In the following table, 13 crystals that contain lanthanum are compared by their density, formation energy and volume per atom. These values come from calculations with SevenNet-0+D3(BJ) in SevenNet 0.13.0. The column with the mean atomic mass follows from the formula alone and is not a calculated result.

```
crystal,density (g/cm³),formation energy (eV/atom),mean atomic mass (u),volume per atom (Å³)
La3YAl4O12 (Im-3m),6.28,-3.4289,40,10.64
LaY5Nb2O14 (C2/m),5.57,-3.3834,45,13.45
LaY3Zr4O14 (R-3m),5.52,-3.5176,45,13.60
LaYZr2O7 (Imma),5.68,-3.5303,47,13.88
LaInO3 (Imma),7.01,-2.6067,60,14.29
LaLuO3 (R-3c),8.27,-3.6540,72,14.53
La3NbO7 (Cmcm),6.30,-3.3757,57,14.90
LaYO3 (P3m1),6.12,-3.5629,55,14.96
LaScBi2O6 (R3),7.52,-2.4254,70,15.40
BaLa2ZrO6 (P2_1/c),5.87,-3.2521,60,17.05
LaNbPb2O6 (Amm2),6.91,-2.2344,74,17.85
NaLaS2 (I4_1/amd),3.84,-1.9792,57,24.41
La3GdPt4Bi4 (P-43m),11.39,-1.0189,183,26.62
```

On the whole, the mean atomic mass tends to be higher where the density is higher. La3YAl4O12 and NaLaS2 go against this tendency. La3YAl4O12 has the higher density of the two (6.28 g/cm³ against 3.84 g/cm³), but its mean atomic mass (40 u) is lower than that of NaLaS2 (57 u). Although the atoms of NaLaS2 are heavier, it is the less dense of the two because they take up more room, with a volume per atom of 24.41 Å³ compared with 10.64 Å³ for La3YAl4O12. Density is the mean atomic mass divided by the volume per atom, so the larger volume explains the result. Among these crystals, the density is highest for La3GdPt4Bi4 (11.39 g/cm³) and lowest for NaLaS2 (3.84 g/cm³).